Screening of crystals of space group Pmm2 that contain phosphorus by formation energy, mean nearest-neighbour distance and minimum direct gap

We ran PBEsol calculations in Quantum ESPRESSO for 9 crystals of space group Pmm2 that contain phosphorus. The table gives the resulting formation energy, mean nearest-neighbour distance and minimum direct gap for each of them.

```
crystal     formation energy (eV/atom)  mean nearest-neighbour distance (Å)  minimum direct gap (eV)
AlGa3P3N                       −0.4289                               2.2081                      0.6
Al2Ga4AsP5                     −0.4377                               2.3687                      1.4
AlGa5As3P3                     −0.3693                               2.3984                      1.2
Al4As3P                        −0.4671                               2.4160                      1.3
Al2In2AsP3                     −0.3617                               2.4296                      1.3
Al3InSbP3                      −0.3314                               2.4414                      0.9
GaInAsP                        −0.2524                               2.4469                      0.3
AlInSbP                        −0.1796                               2.5200                      0.3
Al6Sb5P                        −0.1729                               2.5647                      0.6
```

- The largest mean nearest-neighbour distance belongs to Al6Sb5P and the smallest mean nearest-neighbour distance to AlGa3P3N, with 2.5647 Å and 2.2081 Å respectively.
- Sorting the table by formation energy shows that the mean nearest-neighbour distance mostly increases along with it, in the sense that a higher formation energy tends to go with a larger mean nearest-neighbour distance.
- Not every crystal fits, though. AlGa3P3N has a formation energy of −0.4289 eV/atom against −0.4671 eV/atom for Al4As3P, but its mean nearest-neighbour distance, at 2.2081 Å, is smaller than the 2.4160 Å of Al4As3P.